# Crystals of space group P2_1/c that contain arsenic: mean nearest-neighbour distance and lattice parameter c

This table gives calculated mean nearest-neighbour distance and lattice parameter c of 9 crystals of space group P2_1/c that contain arsenic. The calculations were done with PBEsol in GPAW.

\begin{tabular}{lrr}
\hline
crystal & mean nearest-neighbour distance (Å) & c (Å) \\
\hline
BaGa2As2 & 2.663 & 7.6377 \\
SrGa2As2 & 2.623 & 7.4677 \\
CaGa2As2 & 2.585 & 7.3211 \\
IrAs2 & 2.439 & 6.1746 \\
PdPtAs4 & 2.453 & 5.9869 \\
OsAsS & 2.341 & 5.9649 \\
RuAsS & 2.327 & 5.9346 \\
CoAs2 & 2.314 & 5.9181 \\
FeAsS & 2.231 & 5.6957 \\
\hline
\end{tabular}

A larger lattice parameter c tends to come with a larger mean nearest-neighbour distance. Compare IrAs2 and PdPtAs4. With 6.1746 Å, the lattice parameter c of IrAs2 is larger than the 5.9869 Å of PdPtAs4, yet its mean nearest-neighbour distance, 2.439 Å, is smaller than 2.453 Å. The largest lattice parameter c belongs to BaGa2As2 with 7.6377 Å, the smallest lattice parameter c to FeAsS with 5.6957 Å.